### Crystals that contain oxygen and their calculated net spin moments per atom

The table below gives the net spin moments per atom of 13 crystals that contain oxygen, as calculated with r2SCAN in VASP. Before these calculations, the structures were relaxed with a different method, PBE+U. It should be understood that the mean atomic mass follows from the formula and is not a calculated result.

| crystal | net moment per atom (μB) | mean atomic mass (u) |
|---|---|---|
| Cr2GeO4 (I2_12_12_1) | 0.00 | 34 |
| Nb2CdFeO7 (Ima2) | 0.00 | 42 |
| Mn3CdTeO8 (Fdd2) | 0.00 | 41 |
| Ca2CoMoO6 (I4/m) | 0.00 | 33 |
| Sr4Co6WO16 (Fmm2) | 0.00 | 42 |
| Ca2VNiO6 (Fm-3m) | 0.10 | 29 |
| MgCo3Sn4O12 (Im-3) | 0.15 | 43 |
| Na2Ti4Cr2O13 (C2/m) | 0.19 | 26 |
| Mg2V3FeO8 (C2/m) | 0.21 | 28 |
| CrMoO5 (P4/n) | 0.29 | 33 |
| CrAl2CoO6 (R3) | 0.30 | 26 |
| K2FeSi2O6 (C222_1) | 0.36 | 26 |
| LiMn3Ni4O12 (Im-3) | 0.70 | 30 |

In general, a higher mean atomic mass is accompanied by a smaller net spin moment per atom, though the relation is not strict. The tendency does not hold for MgCo3Sn4O12 and Cr2GeO4. With a mean atomic mass of 43 u, MgCo3Sn4O12 lies above Cr2GeO4 at 34 u, yet the net spin moment per atom of MgCo3Sn4O12 is larger, with 0.15 μB against 0.00 μB.